We calculated effective electron mass and effective hole mass for 9 crystals that contain gallium. The method was GLLB-SC and the program was GPAW. The results are collected in the table below. These results rest on structures relaxed with PBEsol, which is another method than the one used here. Keep in mind that the mean atomic mass is fixed by the formula. It is not an outcome of the calculations.

```
crystal        structure  mean atomic mass (u)  electron mass (mₑ)  hole mass (mₑ)
Al3Ga5N8              Cm                  33.9                 0.2            0.60
Al2GaInN4          P-42m                  36.8                 0.2            0.55
Ga2O3             Cmc2_1                  37.5                 0.4            2.36
GaN             wurtzite                  41.9                 0.2            0.46
Al2GaAs3           I-4m2                  58.1                 0.1            0.23
Al2GaIn3As3P3         Cm                  65.5                 0.1            0.22
Ga3InAs2P2          Pmm2                  67.0                 0.1            0.17
Ga2In2AsP3          Pmm2                  67.1                 0.1            0.18
Al3GaSb4           P-43m                  79.7                 0.1            0.17
```

- Compare the columns for effective hole mass and mean atomic mass. Where the effective hole mass is larger, the mean atomic mass is mostly lower.
- Not every pair fits. Compare Ga2O3 (effective hole mass 2.36 mₑ, mean atomic mass 37.5 u) with Al3Ga5N8 (effective hole mass 0.60 mₑ, mean atomic mass 33.9 u). The effective hole mass is larger for Ga2O3, and yet the mean atomic mass is higher.
- Of the crystals in the table, 4 contain arsenic. These have a mean effective hole mass of 0.20 mₑ. The other crystals have a mean of 0.83 mₑ.